# Results for films with (111) faces: mean nearest-neighbour distance and work function

The table lists the mean nearest-neighbour distance and work function of 17 films with (111) faces, calculated with r2SCAN in VASP.

```
crystal     crystal structure    film  mean nearest-neighbour distance (Å)  work function (eV)
CoSi2(111)           fluorite  18.4 Å                                 2.29                 5.2
TiNi3(111)         Cu3Au type   4.1 Å                                 2.41                 4.7
Ni(111)                   fcc   4.1 Å                                 2.41                 5.0
Ni3Sn(111)         Cu3Au type   4.2 Å                                 2.47                 4.7
Cu3Pt(111)         Cu3Au type   4.2 Å                                 2.54                 5.1
Al3Cu(111)         Cu3Au type   9.0 Å                                 2.67                 4.0
CdPt3(111)         Cu3Au type   6.9 Å                                 2.79                 5.1
HgPt3(111)         Cu3Au type   6.9 Å                                 2.79                 5.2
Pd3Sn(111)         Cu3Au type  13.8 Å                                 2.80                 4.8
Al(111)                   fcc   7.0 Å                                 2.81                 3.9
LuGa3(111)         Cu3Au type   9.6 Å                                 2.87                 4.1
Au(111)                   fcc  11.8 Å                                 2.90                 5.1
InAg3(111)         Cu3Au type   4.8 Å                                 2.96                 4.3
YIn3(111)          Cu3Au type   5.3 Å                                 3.04                 3.5
ThTl3(111)         Cu3Au type   8.2 Å                                 3.28                 3.8
Th3Y(111)          Cu3Au type   5.7 Å                                 3.41                 3.6
Ba(111)                   fcc  10.7 Å                                 4.47                 2.3
```

The table shows a tendency for the mean nearest-neighbour distance to decrease as the work function increases. Au(111) departs from this tendency: its work function is larger than that of Al3Cu(111) (5.1 eV against 4.0 eV), yet its mean nearest-neighbour distance is larger (2.90 Å against 2.67 Å).

Likewise, HgPt3(111) reaches a larger work function than TiNi3(111), 5.2 eV compared with 4.7 eV, while its mean nearest-neighbour distance is larger, with 2.79 Å for HgPt3(111) and 2.41 Å for TiNi3(111). For the 3 crystals that contain platinum, the mean work function comes to 5.1 eV. The remaining crystals average 4.2 eV.